Listed below are Drude plasma energy and c-axis product of resistivity and mean free path of 9 crystals of two elements. Every value was calculated with r2SCAN using VASP. The crystal structures were relaxed beforehand with another method, PBE.

```
crystal,structure,Drude plasma energy (eV),c-axis product of resistivity and mean free path (×10⁻¹⁶ Ω m²)
WC,WC type,3.1,32.18
WSi,WC type,3.8,14.38
AuPd,P4/mmm,6.3,13.04
AgPd,P4/mmm,6.7,12.96
AgAu,P4/mmm,8.7,10.43
InSn,P4/mmm,10.1,7.67
PdRu,R-3m,7.4,4.53
NiRh,P4/mmm,7.2,4.40
PtIr,P4/mmm,8.5,3.65
```

The c-axis product of resistivity and mean free path and the Drude plasma energy tend to move in opposite directions: a crystal whose c-axis product of resistivity and mean free path is larger usually has a lower Drude plasma energy. Against the trend, the Drude plasma energy of AgAu (8.7 eV) is higher than that of NiRh (7.2 eV), even though the c-axis product of resistivity and mean free path of AgAu is larger, 10.43 ×10⁻¹⁶ Ω m² against 4.40 ×10⁻¹⁶ Ω m². With 32.18 ×10⁻¹⁶ Ω m², WC has the largest c-axis product of resistivity and mean free path in the table, while PtIr has the smallest, 3.65 ×10⁻¹⁶ Ω m².